This table covers 10 crystals of space group P4/mmm. Its columns give the minimum optical phonon frequency, density of states near the Fermi level, elastic constant C12 and shear modulus, computed with PBEsol using the unnamed plane-wave code.

| crystal | min. optical phonon at Γ (cm⁻¹) | DOS within 0.2 eV of the Fermi level (states/eV per atom) | C12 (GPa) | shear modulus (GPa) |
|---|---|---|---|---|
| ZnPbSeS | -142.1 | 0.196 | 56.22 | 29 |
| TaFePb2O6 | -43.8 | 0.307 | 97.02 | 76 |
| Ta3NbC4 | 116.3 | 0.308 | 277.59 | 216 |
| NbCu6Mo | 27.8 | 0.424 | 81.32 | 58 |
| InAu2Pd | 74.2 | 0.444 | 145.14 | 30 |
| Ti2TaAl5 | 104.6 | 0.501 | 112.79 | 83 |
| TiNbAl5W | 121.0 | 0.526 | 159.16 | 63 |
| TaNb4Mo5 | 49.6 | 0.640 | 148.72 | 90 |
| Ta3GaRu2 | 64.8 | 0.661 | 107.48 | 75 |
| Nb3Co2Cu | 91.7 | 0.985 | 140.98 | 55 |

Put the elastic constant C12 next to the minimum optical phonon frequency. Where the elastic constant C12 is higher, the minimum optical phonon frequency is mostly higher as well. Not every pair follows this. For TaNb4Mo5, the elastic constant C12 is 148.72 GPa, above the 112.79 GPa of Ti2TaAl5. But the minimum optical phonon frequency of TaNb4Mo5 is 49.6 cm⁻¹, which is lower than the 104.6 cm⁻¹ of Ti2TaAl5. In the table, Ta3NbC4 has the highest elastic constant C12. That value is 277.59 GPa. At the other end sits ZnPbSeS, with 56.22 GPa. Group the crystals. The 5 that contain niobium have a mean elastic constant C12 of 161.55 GPa. The remaining ones have a mean of 103.73 GPa.

If you see a negative phonon frequency below, read it as imaginary. Imaginary frequencies mean the structure is not stable. It would not stay in this form.